Here we turn to 17 crystals of four elements, whose band gap and effective hole mass were calculated with optB88-vdW. All calculations were made in SIESTA, and the table below sets out the results. Before these calculations were made, the structures were relaxed with r2SCAN, a different method.

| crystal | band gap (eV) | hole mass (mₑ) |
|---|---|---|
| YScBN3 (C2/m) | 0.39 | 1.31 |
| Y6ScInN8 (C2/m) | 0.53 | 0.51 |
| Y2Sc2InN5 (C2/m) | 0.78 | 0.55 |
| YScInN3 (C2/m) | 0.91 | 0.50 |
| Al8Sb4As3P (C2) | 1.33 | 0.26 |
| Sc2Al2InN5 (C2/m) | 1.79 | 0.60 |
| Ba2ZrTiO6 (P4/mmm) | 1.82 | 1.24 |
| MnTl4SnF12 (R-3m) | 2.12 | 2.23 |
| ZrSnPb2O6 (P4mm) | 2.28 | 1.16 |
| Si2GeSn3O12 (P2) | 2.53 | 2.92 |
| Sr2HfPbO6 (Fm-3m) | 2.53 | 1.30 |
| Ba3SrCa2O6 (P-62m) | 2.67 | 0.90 |
| CdSi2SnO6 (C2/c) | 2.99 | 1.32 |
| Li4TaNb3O12 (R3) | 3.46 | 1.96 |
| Li4Ta3NbO12 (R3) | 3.57 | 2.92 |
| Sr3VPO8 (R3m) | 3.80 | 2.34 |
| HfSi2GeO8 (P3) | 4.80 | 2.31 |

On the whole, the effective hole mass is larger where the band gap is larger. This is a tendency, not a strict law. The tendency does not hold for Sc2Al2InN5 and YScBN3. Here the crystal with the larger band gap, Sc2Al2InN5 (1.79 eV against 0.39 eV), has the smaller effective hole mass: 0.60 mₑ against 1.31 mₑ. Ba3SrCa2O6 and MnTl4SnF12 also do not follow the tendency. With 2.67 eV, the band gap of Ba3SrCa2O6 is larger than the 2.12 eV of MnTl4SnF12, while the effective hole mass of Ba3SrCa2O6, 0.90 mₑ, is smaller than that of MnTl4SnF12, 2.23 mₑ. Taking the 4 crystals that contain indium on their own, we find a mean effective hole mass of 0.54 mₑ. For the remaining crystals the mean is 1.71 mₑ.